The table lists the electron affinity, ionisation energy and band gap of 6 films that contain scandium, calculated with RPBE in SIESTA 5.4.2. Structures: relaxed in advance with PBEsol, not with the method used for these values.

| crystal | crystal structure | film | electron affinity (eV) | ionisation energy (eV) | band gap (eV) |
|---|---|---|---|---|---|
| ScGaInN3(11-20) | P3m1 | 9.5 Å | 3.94 | 4.14 | 0.20 |
| Sc2AlN3(010) | C2/c | 13.9 Å | 3.10 | 3.58 | 0.48 |
| YScN2(010) | C2/m | 5.0 Å | 2.19 | 2.43 | 0.24 |
| YSc2N3(110) | I4/mmm | 4.6 Å | 2.08 | 2.46 | 0.37 |
| ScN(110) | rock salt | 6.3 Å | 1.97 | 2.91 | 0.94 |
| NaScO2(11-20) | R-3m | 7.9 Å | 0.75 | 3.95 | 3.20 |

The electron affinity is largest for ScGaInN3(11-20), at 3.94 eV, and smallest for NaScO2(11-20), at 0.75 eV. Crystals with a larger electron affinity mostly have a smaller band gap. Compare Sc2AlN3(010) and YScN2(010). The electron affinity is 3.10 eV for Sc2AlN3(010) and 2.19 eV for YScN2(010), and the band gap is 0.48 eV for Sc2AlN3(010) and 0.24 eV for YScN2(010). The crystal with the larger electron affinity thus has the larger band gap, against the tendency.